**Mean nearest-neighbour distance and bulk modulus of crystals that contain antimony**

Calculated values of mean nearest-neighbour distance and bulk modulus are given for 15 crystals that contain antimony. The calculations used PBE in VASP.

| crystal | mean nearest-neighbour distance (Å) | bulk modulus (GPa) |
|---|---|---|
| LuSbO4 (P2_12_12) | 2.0297 | 149.83 |
| Na2NbSbO6 (Fm-3m) | 2.1431 | 172.26 |
| NaSbO3 (cubic perovskite) | 2.1447 | 143.52 |
| SbO (Pm-3m) | 2.3349 | 107.26 |
| Ga3InSbP3 (R3m) | 2.4712 | 60.92 |
| Al2Ga2SbAs2P (P2) | 2.4717 | 61.87 |
| Al4SbAs2P (R3m) | 2.4736 | 64.23 |
| AlGa2SbAs2 (P3m1) | 2.5200 | 55.75 |
| Al4SbAs3 (P-43m) | 2.5229 | 61.74 |
| Al6Sb5P (Cm) | 2.5671 | 53.53 |
| Al2Ga2InSb5 (Imm2) | 2.7082 | 46.07 |
| Ga3InSb4 (Pmm2) | 2.7150 | 42.49 |
| Al3InSb4 (P-43m) | 2.7254 | 46.31 |
| InAlSb2 (P-4m2) | 2.7514 | 43.08 |
| Na4Ag2SbAs (Amm2) | 2.8675 | 26.40 |

The bulk modulus of Na2NbSbO6 is the highest in the table, at 172.26 GPa, and that of Na4Ag2SbAs the lowest, at 26.40 GPa. The bulk modulus and the mean nearest-neighbour distance broadly run in opposite directions: crystals with a higher bulk modulus generally have a smaller mean nearest-neighbour distance. Compare Al4SbAs2P with Ga3InSbP3: the bulk modulus is 64.23 GPa against 60.92 GPa, so higher for Al4SbAs2P, while the mean nearest-neighbour distance of Al4SbAs2P is larger, 2.4736 Å against 2.4712 Å. Splitting the table, the 4 crystals that contain oxygen give a mean bulk modulus of 143.22 GPa, and the rest give 51.13 GPa. Calculations of this kind do not show whether all of these crystals can be made, and some exist only on paper.